### Crystals of three elements: elastic constant C44, transverse speed of sound, longitudinal speed of sound and density

For 16 crystals of three elements, elastic constant C44, transverse speed of sound, longitudinal speed of sound and density were calculated with MACE at the MACE-MPA-0 level, and the results are collected below.

```json
[
  {"crystal": "ZrTaC2", "structure": "P4/mmm", "C44 (GPa)": 204.7, "transverse speed of sound (km/s)": 4.628, "longitudinal speed of sound (km/s)": 7.795, "density (g/cm³)": 10.203},
  {"crystal": "NbCoRu2", "structure": "P4/mmm", "C44 (GPa)": 127.0, "transverse speed of sound (km/s)": 2.983, "longitudinal speed of sound (km/s)": 5.996, "density (g/cm³)": 10.495},
  {"crystal": "V2CrFe", "structure": "Heusler", "C44 (GPa)": 92.0, "transverse speed of sound (km/s)": 3.739, "longitudinal speed of sound (km/s)": 7.199, "density (g/cm³)": 7.195},
  {"crystal": "TiTaRu2", "structure": "Heusler", "C44 (GPa)": 64.7, "transverse speed of sound (km/s)": 2.227, "longitudinal speed of sound (km/s)": 5.029, "density (g/cm³)": 11.790},
  {"crystal": "Nb6CN2", "structure": "P-3m1", "C44 (GPa)": 61.0, "transverse speed of sound (km/s)": 3.106, "longitudinal speed of sound (km/s)": 6.557, "density (g/cm³)": 8.001},
  {"crystal": "AlNiCu2", "structure": "R3m", "C44 (GPa)": 54.8, "transverse speed of sound (km/s)": 2.695, "longitudinal speed of sound (km/s)": 5.323, "density (g/cm³)": 7.167},
  {"crystal": "Pt2SiGe", "structure": "P4mm", "C44 (GPa)": 50.9, "transverse speed of sound (km/s)": 2.100, "longitudinal speed of sound (km/s)": 4.392, "density (g/cm³)": 13.320},
  {"crystal": "LaEuO3", "structure": "P3m1", "C44 (GPa)": 50.6, "transverse speed of sound (km/s)": 2.257, "longitudinal speed of sound (km/s)": 4.601, "density (g/cm³)": 7.071},
  {"crystal": "TiAl3Pt2", "structure": "P-3m1", "C44 (GPa)": 47.5, "transverse speed of sound (km/s)": 2.003, "longitudinal speed of sound (km/s)": 4.403, "density (g/cm³)": 9.202},
  {"crystal": "NiMoGe", "structure": "I4mm", "C44 (GPa)": 45.7, "transverse speed of sound (km/s)": 1.802, "longitudinal speed of sound (km/s)": 4.779, "density (g/cm³)": 9.518},
  {"crystal": "Ga3InAs4", "structure": "P-43m", "C44 (GPa)": 39.6, "transverse speed of sound (km/s)": 2.224, "longitudinal speed of sound (km/s)": 4.198, "density (g/cm³)": 5.122},
  {"crystal": "GaNi3Bi", "structure": "P-6m2", "C44 (GPa)": 18.9, "transverse speed of sound (km/s)": 1.800, "longitudinal speed of sound (km/s)": 4.005, "density (g/cm³)": 9.574},
  {"crystal": "Na5Ag3O4", "structure": "I4/mmm", "C44 (GPa)": 16.7, "transverse speed of sound (km/s)": 2.488, "longitudinal speed of sound (km/s)": 4.264, "density (g/cm³)": 4.116},
  {"crystal": "AlGa3S6", "structure": "R3", "C44 (GPa)": 15.2, "transverse speed of sound (km/s)": 2.463, "longitudinal speed of sound (km/s)": 5.572, "density (g/cm³)": 3.837},
  {"crystal": "Ti3Fe3Sn2", "structure": "P-6m2", "C44 (GPa)": 13.4, "transverse speed of sound (km/s)": 1.875, "longitudinal speed of sound (km/s)": 4.204, "density (g/cm³)": 7.029},
  {"crystal": "Al4Ga3Tl", "structure": "R-3m", "C44 (GPa)": 8.3, "transverse speed of sound (km/s)": 1.277, "longitudinal speed of sound (km/s)": 3.254, "density (g/cm³)": 5.662}
]
```

At 4.628 km/s, the transverse speed of sound of ZrTaC2 is the highest in the set, while Al4Ga3Tl comes lowest with 1.277 km/s. In general, the longitudinal speed of sound is higher where the transverse speed of sound is higher, with some exceptions. Against this trend, Ga3InAs4 has a higher transverse speed of sound than NiMoGe (2.224 km/s and 1.802 km/s), but its longitudinal speed of sound of 4.198 km/s is lower than the 4.779 km/s of NiMoGe. Na5Ag3O4 and TiTaRu2 also go against the tendency. Although the transverse speed of sound of Na5Ag3O4 is higher (2.488 km/s against 2.227 km/s), its longitudinal speed of sound of 4.264 km/s is lower than the 5.029 km/s found for TiTaRu2.